For 8 crystals of two elements, we calculated the density of states near the Fermi level and minimum optical phonon frequency with optB88-vdW in SIESTA, and the results are collected in the table below. Only the mean atomic mass is derived from the formula, not from the calculations.

```
crystal,structure,mean atomic mass (u),DOS within 0.2 eV of the Fermi level (states/eV per atom),min. optical phonon at Γ (cm⁻¹)
IrPb,P6/mmm,199.7,0.5,-102.7
Na2Zn,I4/mcm,37.1,0.4,79.4
PtPb,P6/mmm,201.1,0.8,-42.5
Si3Sn,P2_1/m,50.7,0.2,23.6
RhPb,P6/mmm,155.1,0.4,-74.9
ZrN,NiAs type,52.6,0.3,171.6
CrS2,P-3m1,38.7,0.6,185.7
TaSi,P6_3/mmc,104.5,0.9,64.7
```

There is a clear tendency for the minimum optical phonon frequency to be lower in crystals whose mean atomic mass is higher. For PtPb and IrPb, the trend does not hold: the mean atomic mass is 201.1 u for PtPb and 199.7 u for IrPb, whereas the minimum optical phonon frequency is -42.5 cm⁻¹ and -102.7 cm⁻¹, respectively, so the minimum optical phonon frequency of PtPb is higher. At 185.7 cm⁻¹, the minimum optical phonon frequency of CrS2 is the highest in the table. That of IrPb, -102.7 cm⁻¹, is the lowest. A mean minimum optical phonon frequency of -73.4 cm⁻¹ is found for the 3 crystals that contain lead, and one of 105.0 cm⁻¹ for all others. Where a frequency in the table is negative, it represents an imaginary mode, and the structure cannot be regarded as stable in this form.